Calculations with MACE-MPA-0+D3(BJ) in MACE supply the transverse speed of sound, longitudinal speed of sound, Poisson's ratio and bulk modulus of 9 crystals of space group C2, which the following table sets side by side.

```
crystal	transverse speed of sound (km/s)	longitudinal speed of sound (km/s)	Poisson's ratio	bulk modulus (GPa)
Cs2BiSbO4	1.5	2.646	0.2845	24
InAgTeS	1.3	3.186	0.3947	43
In2CdSe2S2	1.8	3.370	0.3028	35
Al2Ag2SeS3	1.8	4.354	0.3971	62
Si4GeSnO12	3.1	5.012	0.1765	40
Al3AsP2O12	3.3	5.035	0.1387	32
Ge2CO6	3.2	5.752	0.2852	81
LuInSi2O7	3.4	6.522	0.3091	150
GeC2O6	4.4	7.523	0.2460	117
```

The highest bulk modulus belongs to LuInSi2O7 (150 GPa) and the lowest to Cs2BiSbO4 (24 GPa). Crystals with a higher bulk modulus mostly have a higher longitudinal speed of sound as well. The trend does not hold for InAgTeS and Al3AsP2O12. The bulk modulus of InAgTeS (43 GPa) exceeds that of Al3AsP2O12 (32 GPa), while the longitudinal speed of sound of InAgTeS (3.186 km/s) is lower than the 5.035 km/s of Al3AsP2O12. Calculations like these say nothing about whether each crystal can be made, and some of the crystals are purely theoretical.